Table lists 13 crystals that contain zinc with volume per atom and density, calculated with SevenNet-0 in SevenNet 0.13.0. Mean atomic mass: taken from the formula, not computed.

<table>
<tr><th>crystal</th><th>structure</th><th>mean atomic mass (u)</th><th>volume per atom (Å³)</th><th>density (g/cm³)</th></tr>
<tr><td>Zn3Cd6HgTe8Se2</td><td>C2</td><td>112.5</td><td>33.0</td><td>5.7</td></tr>
<tr><td>Zn2TeSe</td><td>R3m</td><td>84.3</td><td>26.6</td><td>5.3</td></tr>
<tr><td>Zn2SeS</td><td>P-4m2</td><td>60.4</td><td>21.9</td><td>4.6</td></tr>
<tr><td>TiZn2</td><td>P6_3/mmc</td><td>59.5</td><td>15.2</td><td>6.5</td></tr>
<tr><td>ZnCdSnO4</td><td>Pmma</td><td>51.5</td><td>13.4</td><td>6.4</td></tr>
<tr><td>MnZn5Cd2O8</td><td>P3m1</td><td>45.9</td><td>13.7</td><td>5.6</td></tr>
<tr><td>Zn5CdO6</td><td>R3</td><td>44.6</td><td>13.1</td><td>5.7</td></tr>
<tr><td>Zn4SiGeSn2N8</td><td>P1</td><td>44.5</td><td>12.6</td><td>5.9</td></tr>
<tr><td>ZnCuO2</td><td>R3m</td><td>40.2</td><td>12.1</td><td>5.5</td></tr>
<tr><td>Mn2ZnO4</td><td>I4_1/a</td><td>34.2</td><td>11.2</td><td>5.1</td></tr>
<tr><td>ZnCuF4</td><td>I4/mcm</td><td>34.2</td><td>11.1</td><td>5.1</td></tr>
<tr><td>Mn2ZnCoF8</td><td>P2/m</td><td>32.2</td><td>13.0</td><td>4.1</td></tr>
<tr><td>MgZnO2</td><td>Pmn2_1</td><td>30.4</td><td>12.3</td><td>4.1</td></tr>
</table>

Where the volume per atom is larger, the mean atomic mass is mostly higher too. Counterexample: volume per atom of Mn2ZnCoF8 is larger than that of ZnCuO2 (13.0 Å³, 12.1 Å³), yet the mean atomic mass of Mn2ZnCoF8 is lower (32.2 u, 40.2 u).

The results do not establish that all these crystals can be prepared. Several may exist only on paper.